### Table of band gap, electronic permittivity and mean nearest-neighbour distance for crystals that contain gallium

This table contains 13 crystals that contain gallium with their band gap, electronic permittivity and mean nearest-neighbour distance, calculated with PBEsol in Quantum ESPRESSO 7.5.

| crystal | structure | band gap (eV) | electronic relative permittivity | mean nearest-neighbour distance (Å) |
|---|---|---|---|---|
| AlGa2InP4 | P-42m | 1.4 | 10.260 | 2.39 |
| AlGa3P4 | P-43m | 1.5 | 10.025 | 2.36 |
| Sc2GaN3 | P-3m1 | 0.7 | 9.710 | 2.18 |
| Sc2GaIn3N6 | C2/m | 1.7 | 9.494 | 2.21 |
| GaN | rock salt | 0.5 | 8.149 | 2.11 |
| YGa2N3 | P3m1 | 1.3 | 7.232 | 1.99 |
| YAl2GaN4 | P-42m | 1.8 | 6.050 | 1.97 |
| GaN | zinc blende | 1.7 | 6.005 | 1.95 |
| AlGa2BN4 | P-42m | 2.9 | 5.522 | 1.74 |
| Al2GaBN4 | Pm | 3.7 | 5.072 | 1.74 |
| Ga2O3 | R-3c | 2.7 | 4.392 | 1.93 |
| MgGa2O4 | spinel | 3.3 | 3.710 | 1.98 |
| Al3GaO6 | R3 | 4.8 | 3.518 | 1.87 |

Of all entries, AlGa2InP4 has the highest electronic permittivity, at 10.260, and Al3GaO6 the lowest, at 3.518. In most cases, the higher the electronic permittivity, the larger the mean nearest-neighbour distance. AlGa2BN4 departs from the tendency relative to MgGa2O4: electronic permittivity 5.522 against 3.710, mean nearest-neighbour distance 1.74 Å against 1.98 Å. Its mean nearest-neighbour distance is thus smaller although its electronic permittivity is higher. For the 3 entries that contain oxygen, the mean electronic permittivity is 3.873. It is 7.752 for all other entries.